Results for crystals that contain selenium: volume per atom, effective hole mass and density

Below are 12 crystals that contain selenium with their volume per atom, effective hole mass and density, as calculated in VASP with PBEsol. The mean atomic mass in the table comes straight from the formula, not from the calculations.

```
crystal             mean atomic mass (u)  volume per atom (Å³)  hole mass (mₑ)  density (g/cm³)
Li2SeC2SN2 (P1)                       22                21.654            1.40              1.7
Be3CdSeS3 (R3m)                       39                17.127            0.46              3.8
Zn8SeS6O (F-43m)                      51                18.599            0.30              4.5
Zn3CdSeS3 (Cm)                        60                21.338            0.35              4.7
Zn4TeSeS2 (Cm)                        67                22.076            0.30              5.0
Mg4Te3Se (P-43m)                      70                31.444            0.42              3.7
GaAgSeS (Cc)                          72                22.511            0.21              5.3
Zn4CdSe4S (Imm2)                      72                22.810            0.26              5.3
Nb2ZnCdSe7 (C2)                       83                26.534            0.35              5.2
Zn6Te4SeS (C2)                        84                25.411            0.22              5.5
LaInTeSe (R3m)                       115                32.712            0.23              5.8
Cs2Pt3Se2S2 (Fmm2)                   119                27.508            1.02              7.2
```

Of all crystals in the table, LaInTeSe has the largest volume per atom (32.712 Å³) and Be3CdSeS3 the smallest volume per atom (17.127 Å³). On the whole, the mean atomic mass and the volume per atom go up together: a higher mean atomic mass tends to come with a larger volume per atom. Zn6Te4SeS and Mg4Te3Se do not follow this. The mean atomic mass of Zn6Te4SeS is higher (84 u versus 70 u), but its volume per atom of 25.411 Å³ is smaller than the 31.444 Å³ of Mg4Te3Se. The 9 crystals that contain sulfur have a mean volume per atom of 22.115 Å³, the others one of 30.230 Å³.